What follows is a table of bulk modulus, formation energy, lattice parameter c and band gap for 9 crystals of space group P-42m that contain phosphorus, computed with PBE in VASP 6.6.1.

```
crystal    bulk modulus (GPa)  formation energy (eV/atom)   c (Å)  band gap (eV)
In4Sb2AsP                43.7                       −0.14  6.3748          0.000
In4SbAs2P                47.0                       −0.18  6.2288          0.000
In4SbAsP2                49.2                       −0.17  6.2026          0.000
Ga4Sb2AsP                53.8                       −0.22  5.9363          0.000
Ga4SbAs2P                58.3                       −0.28  5.7938          0.000
Al4SbAs2P                64.9                       −0.40  5.7955          0.626
Al4SbAsP2                68.2                       −0.42  5.7469          0.579
B4Sb2AsP                117.8                        0.18  5.0105          0.760
B4SbAs2P                127.1                        0.06  4.8555          0.900
```

- Of all entries, B4SbAs2P shows the highest bulk modulus, 127.1 GPa, and In4Sb2AsP the lowest, 43.7 GPa.
- By and large, the bulk modulus is lower for crystals whose lattice parameter c is larger.
- An exception shows up with Al4SbAs2P, whose lattice parameter c of 5.7955 Å is larger than that of Ga4SbAs2P (5.7938 Å). Its bulk modulus, 64.9 GPa, is nonetheless higher than the 58.3 GPa of Ga4SbAs2P.
- Averaged over the 3 crystals that contain indium, the bulk modulus is 46.6 GPa, compared with 81.7 GPa for the rest.

Measured band gaps are usually larger than those from PBE. Some of the crystals listed exist only on paper, and calculations of this kind do not settle whether all of them can be made.